I calculated the maximum shift of a host atom and outward shift of the neighbours of 16 point defects in crystals that contain zinc with Stillinger-Weber, running LAMMPS 22 Jul 2025, and set out the values in the table below.

| crystal | crystal structure | defect | max. shift of a host atom (Å) | mean outward shift of neighbours (Å) |
|---|---|---|---|---|
| ZnCdTe2 | R3m | Cd vacancy, cell of 27 atoms | 0.536 | -0.53 |
| Zn3Cd2Se2S3 | R3m | Zn vacancy (site 3 of 3), cell of 29 atoms | 0.399 | -0.39 |
| ZnHg3Te2Se2 | Cm | Hg vacancy (next to 1 Se and 3 Te), cell of 31 atoms | 0.579 | -0.36 |
| Zn4Hg2SeS5 | R3m | Hg vacancy (next to 3 S and 1 Se), cell of 35 atoms | 0.452 | -0.34 |
| HgZnTe2 | R3m | Zn vacancy, +2.4% biaxial strain in the (0001) plane, cell of 27 atoms | 1.103 | -0.27 |
| Zn2Hg2SeS3 | P3m1 | Hg vacancy (next to 1 S and 3 Se), cell of 31 atoms | 0.424 | -0.26 |
| Zn4CdTe4Se | R3m | Te vacancy (site 2 of 4), cell of 29 atoms | 0.211 | -0.16 |
| Zn3CdS4 | P-43m | Zn-on-Cd antisite, cell of 32 atoms | 0.129 | -0.13 |
| Zn3TeSeS | P3m1 | Te vacancy, cell of 23 atoms | 0.149 | -0.11 |
| ZnCd5Se5S | Pm | Zn-on-Cd antisite (site 5 of 5), cell of 24 atoms | 0.115 | -0.10 |
| Zn2CdTe2S | Cm | Te vacancy (next to 2 Cd and 2 Zn), cell of 35 atoms | 0.183 | -0.06 |
| ZnCd3Se2S2 | P3m1 | S-on-Se antisite (next to 3 Cd and 1 Zn), cell of 32 atoms | 0.084 | -0.06 |
| ZnCdTeSe | Cm | Zn vacancy, +2.25% biaxial strain in the (11-20) plane, cell of 31 atoms | 0.337 | -0.02 |
| Zn2SeS | R3m | Zn vacancy (next to 3 S and 1 Se), cell of 27 atoms | 0.103 | 0.07 |
| Zn5Te3Se2 | R3m | Te-on-Se antisite (site 1 of 2), cell of 30 atoms | 0.140 | 0.13 |
| ZnHgTeS | R3m | Hg-on-S antisite, cell of 28 atoms | 0.342 | 0.22 |

No crystal in the table exceeds the Hg-on-S antisite in ZnHgTeS in outward shift of the neighbours (0.22 Å), and none falls below the Cd vacancy in ZnCdTe2 (-0.53 Å). On the whole, crystals with a larger maximum shift of a host atom have a smaller outward shift of the neighbours, although there are exceptions. I note an exception in the Hg-on-S antisite in ZnHgTeS and the Zn-on-Cd antisite in Zn3CdS4. Although the Hg-on-S antisite in ZnHgTeS has a larger maximum shift of a host atom (0.342 Å) than the Zn-on-Cd antisite in Zn3CdS4 (0.129 Å), its outward shift of the neighbours of 0.22 Å is larger than the -0.13 Å found for the Zn-on-Cd antisite in Zn3CdS4.